Each row is one of 12 films with (101) faces that contain oxygen. The surface energy and mean nearest-neighbour distance come from calculations with r2SCAN. The program was VASP 6.6.1.

\begin{tabular}{lrrrr}
\hline
crystal & crystal structure & film & surface energy (J/m²) & mean nearest-neighbour distance (Å) \\
\hline
Bi2TeO2(101) & I4/mmm & 11.4 Å & 0.44 & 2.395 \\
Bi2SeO2(101) & I4/mmm & 7.4 Å & 0.43 & 2.302 \\
SnO2(101) & rutile & 10.7 Å & 1.75 & 2.030 \\
Hf2N2O(101) & I4/mmm & 7.4 Å & 1.19 & 1.993 \\
PtO(101) & P4\_2/mmc & 5.3 Å & 0.98 & 1.898 \\
TeO2(101) & P4\_12\_12 & 8.1 Å & 0.39 & 1.884 \\
CaWO4(101) & I4\_1/a & 4.7 Å & 0.59 & 1.862 \\
CuO(101) & P4\_2/mmc & 7.6 Å & 0.83 & 1.861 \\
NaReO4(101) & I4\_1/a & 9.8 Å & 0.23 & 1.849 \\
ZrGeO4(101) & I4\_1/a & 13.3 Å & 1.70 & 1.824 \\
GeO2(101) & rutile & 7.3 Å & 1.85 & 1.786 \\
Cu2SiO4(101) & I-42m & 3.9 Å & 0.71 & 1.688 \\
\hline
\end{tabular}

Knowing the surface energy of a crystal here does not help to guess its mean nearest-neighbour distance. Bi2TeO2(101) has the largest mean nearest-neighbour distance in the table, at 2.395 Å. Cu2SiO4(101) has the smallest mean nearest-neighbour distance, at 1.688 Å.